## Computed maximum shift of a host atom, defect formation energy and outward shift of the neighbours for a set of point defects in crystals that contain indium

I calculated the maximum shift of a host atom, defect formation energy and outward shift of the neighbours of 11 point defects in crystals that contain indium with SevenNet-0, using SevenNet, and the values are collected below.

```
crystal    crystal structure                                             defect  max. shift of a host atom (Å)  defect formation energy (eV)  mean outward shift of neighbours (Å)
ScAlInN3                P3m1  Sc-on-In antisite (site 1 of 2), cell of 36 atoms                            0.1                        -3.663                                 -0.06
ZnIn4CdO8              F-43m                Zn-on-In antisite, cell of 28 atoms                            0.1                         1.707                                 -0.03
ScInO3                   R3m          O vacancy (site 1 of 3), cell of 34 atoms                            0.1                         6.115                                  0.07
In5As3P2                 R3m  In-on-As antisite (site 3 of 3), cell of 30 atoms                            0.2                         1.343                                  0.10
InBO3                   R-3c                       In vacancy, cell of 39 atoms                            0.2                         8.872                                  0.13
AlGa4InN6               P3m1  In-on-Ga antisite (site 3 of 4), cell of 36 atoms                            0.2                         1.364                                  0.16
Ga3InO6                   R3         Ga vacancy (site 2 of 3), cell of 39 atoms                            0.2                         8.316                                  0.18
InSb                wurtzite                       In vacancy, cell of 35 atoms                            0.3                         1.220                                 -0.33
GaInAsN                 P3m1                        N vacancy, cell of 35 atoms                            0.4                         0.296                                 -0.38
AlGaIn2O6                 R3         In vacancy (site 2 of 2), cell of 39 atoms                            0.4                         6.886                                  0.16
GaInB2N4                 I-4   In-on-B antisite (site 2 of 2), cell of 32 atoms                            0.5                         4.921                                  0.42
```

Of all entries, the In vacancy in InBO3 shows the highest defect formation energy, at 8.872 eV, while the lowest defect formation energy belongs to the Sc-on-In antisite in ScAlInN3, at -3.663 eV. Most crystals with a larger outward shift of the neighbours also have a higher defect formation energy.

This does not hold for the In-on-B antisite in GaInB2N4 and the In vacancy in InBO3. With 0.42 Å against 0.13 Å, the In-on-B antisite in GaInB2N4 has the larger outward shift of the neighbours, yet its defect formation energy is lower: 4.921 eV against 8.872 eV. Taking the 5 crystals that contain oxygen separately, I get a mean defect formation energy of 6.379 eV. The other crystals average 0.914 eV. The defects are neutral, and their energies refer to atoms exchanged with the pure elements.